# Table of surface energy, work function, mean nearest-neighbour distance and density of states near the Fermi level for films with (110) faces

This page collects calculated surface energy, work function, mean nearest-neighbour distance and density of states near the Fermi level for 17 films with (110) faces. The calculations were carried out in GPAW at the PBEsol level.

```
crystal,crystal structure,film,surface energy (J/m²),work function (eV),mean nearest-neighbour distance (Å),DOS within 0.2 eV of the Fermi level (states/eV per atom)
Fe(110),bcc,7.9 Å,2.91,4.97,2.4108,1.240
AlGaIrRu(110),P4mm,4.2 Å,2.32,4.80,2.5425,1.098
WMo(110),Cmme,9.0 Å,3.53,4.19,2.5767,0.820
MnFeNiPd(110),P4mm,5.7 Å,2.07,4.61,2.4680,0.811
Li3Cd(110),Fm-3m,7.0 Å,0.68,3.49,2.7619,0.585
AlPd(110),CsCl type,8.6 Å,1.37,4.81,2.5770,0.388
Mo6C5(110),C2/m,4.4 Å,2.52,4.01,2.0153,0.801
TaC(110),rock salt,4.7 Å,3.78,4.26,2.1697,0.677
TiNbRu2(110),Heusler,4.4 Å,2.34,4.38,2.5347,0.896
LiIn(110),CsCl type,4.7 Å,0.51,3.54,2.9629,0.314
V2W3(110),C2/m,8.2 Å,3.57,4.51,2.5160,0.937
MnNi(110),CsCl type,6.1 Å,2.07,4.68,2.4329,0.818
Li2GaPt(110),F-43m,8.5 Å,1.07,3.90,2.5460,0.378
NaPb(110),P4/mmm,9.5 Å,0.36,3.40,3.2662,0.614
WSiGe(110),I4mm,13.8 Å,2.25,4.43,2.5657,0.550
MnGa(110),P4/mmm,15.1 Å,1.73,4.62,2.5903,0.612
Cu(110),fcc,8.8 Å,1.87,4.46,2.4677,0.286
```

In general, the mean nearest-neighbour distance is smaller where the surface energy is higher. This does not hold for every pair. WMo(110) has a higher surface energy than Cu(110) (3.53 J/m² against 1.87 J/m²), but a larger mean nearest-neighbour distance (2.5767 Å against 2.4677 Å). For NaPb(110), a mean nearest-neighbour distance of 3.2662 Å is calculated, which is the largest in the table. The smallest mean nearest-neighbour distance is that of Mo6C5(110), 2.0153 Å.